The minimum direct gap and electron affinity of films that contain sulfur from calculation

Calculations with VASP at the r2SCAN level supply the minimum direct gap and electron affinity of the 11 films that contain sulfur assembled in the table. The geometries entering these calculations stem from an earlier relaxation with PBE.

| crystal | crystal structure | film | minimum direct gap (eV) | electron affinity (eV) |
|---|---|---|---|---|
| AuPS4(100) | I-4 | 13.1 Å | 0.672 | 5.36 |
| Cd5Te3S2(110) | – | 12 Å, S at the surface | 1.192 | 4.46 |
| Sn2SeS(100) | Pmn2_1 | 8.2 Å | 1.248 | 4.09 |
| Al2SeS(100) | Pmn2_1 | 11.2 Å | 1.482 | 4.01 |
| NaBiS2(100) | Fdd2 | 10.2 Å | 1.224 | 3.91 |
| NaSbSeS(11-20) | R3m | 10.2 Å | 1.278 | 3.59 |
| Pb6SeS5(010) | C2/m | 12.8 Å | 1.418 | 3.35 |
| SnPb2S3(110) | I4/mmm | 11.9 Å | 1.424 | 3.07 |
| Mg2SeS(11-20) | R3m | 8.3 Å | 3.553 | 3.05 |
| BaSeS(010) | Cc | 9.8 Å | 1.548 | 3.00 |
| Sc2CS(11-20) | P3m1 | 5.7 Å | 1.286 | 2.29 |

In most of these crystals a larger electron affinity is matched by a smaller minimum direct gap, although this holds as a tendency rather than a rule. A counterexample is provided by Al2SeS(100), whose electron affinity is larger than that of Sc2CS(11-20) (4.01 eV against 2.29 eV) while its minimum direct gap is larger (1.482 eV against 1.286 eV).

At one end of the range of minimum direct gaps stands Mg2SeS(11-20) with 3.553 eV, at the other AuPS4(100) with 0.672 eV. With almost matching electron affinities of 3.05 eV and 3.00 eV, Mg2SeS(11-20) and BaSeS(010) nonetheless differ distinctly in minimum direct gap (3.553 eV versus 1.548 eV).